**Elastic constant C33, maximum zone-centre phonon frequency without LO shift and elastic constant C11 of crystals of space group R-3m that contain antimony**

For 13 crystals of space group R-3m that contain antimony, the elastic constant C33, maximum zone-centre phonon frequency without LO shift and elastic constant C11 were calculated with PET-OMAD-S in UPET and are given in the table.

```
crystal     C33 (GPa)  max. phonon at Γ, no LO shift (cm⁻¹)  C11 (GPa)
Sb4C3           75.93                                   558     144.88
CuSbS2         121.65                                   267     110.19
NaAu4Sb2        29.77                                   147     102.48
MgHfSb2         81.36                                   192      93.45
AlIn4Sb4As      70.60                                   178      81.49
InSbS2          55.53                                   223      78.75
Mg4TlSb         76.37                                   240      74.98
In4BSb4As       72.89                                   193      67.48
Mg4ZnSb         79.19                                   253      67.16
TlSbTe2         38.88                                   136      62.66
InSbTe2         39.77                                   128      60.37
NaSbTe2         45.08                                   164      56.57
K3Cu3Sb2        41.35                                   250      35.53
```

Crystals with a higher elastic constant C33 tend to have a higher maximum zone-centre phonon frequency without LO shift as well. MgHfSb2 does not follow this tendency. Compared with K3Cu3Sb2, it has the higher elastic constant C33 (81.36 GPa against 41.35 GPa), but the lower maximum zone-centre phonon frequency without LO shift (192 cm⁻¹ against 250 cm⁻¹).

A further exception is found for Mg4ZnSb and Sb4C3: the elastic constant C33 of Mg4ZnSb is higher (79.19 GPa against 75.93 GPa), yet its maximum zone-centre phonon frequency without LO shift is lower than that of Sb4C3 (253 cm⁻¹ against 558 cm⁻¹). A maximum zone-centre phonon frequency without LO shift of 558 cm⁻¹ is calculated for Sb4C3, the highest value in the table. The lowest, 128 cm⁻¹, belongs to InSbTe2.